We calculate the lattice parameter a, Poisson's ratio, transverse speed of sound and longitudinal speed of sound of 12 crystals of space group P6_3mc that contain carbon. We use MACE-MPA-0 and run the calculations in MACE 0.3.16. The table below shows the results.

| crystal | a (Å) | Poisson's ratio | transverse speed of sound (km/s) | longitudinal speed of sound (km/s) |
|---|---|---|---|---|
| AlInCO | 3.352 | 0.3200 | 3.496 | 6.80 |
| TaSiC2 | 3.285 | 0.3640 | 2.524 | 5.46 |
| VGaC2 | 3.266 | 0.3372 | 3.516 | 7.09 |
| NbSiC2 | 3.175 | 0.3229 | 3.250 | 6.36 |
| ZrAlWC | 3.154 | 0.2692 | 3.094 | 5.50 |
| NbAlWC | 3.091 | 0.2757 | 3.197 | 5.75 |
| WSiC2 | 3.073 | 0.2839 | 3.087 | 5.62 |
| MoSiC2 | 3.064 | 0.2743 | 4.101 | 7.35 |
| TiAlMoC | 3.032 | 0.2711 | 4.316 | 7.70 |
| TiMoSiC | 3.014 | 0.2584 | 4.000 | 7.01 |
| CrAlWC | 2.965 | 0.2837 | 3.400 | 6.19 |
| CrAlMoC | 2.935 | 0.2715 | 3.925 | 7.01 |

The Poisson's ratio and the lattice parameter a tend to rise together. A higher Poisson's ratio usually goes with a larger lattice parameter a. ZrAlWC has a Poisson's ratio of 0.2692 and a lattice parameter a of 3.154 Å. CrAlWC has a higher Poisson's ratio, 0.2837. Its lattice parameter a, 2.965 Å, is nonetheless smaller. This pair goes against the trend.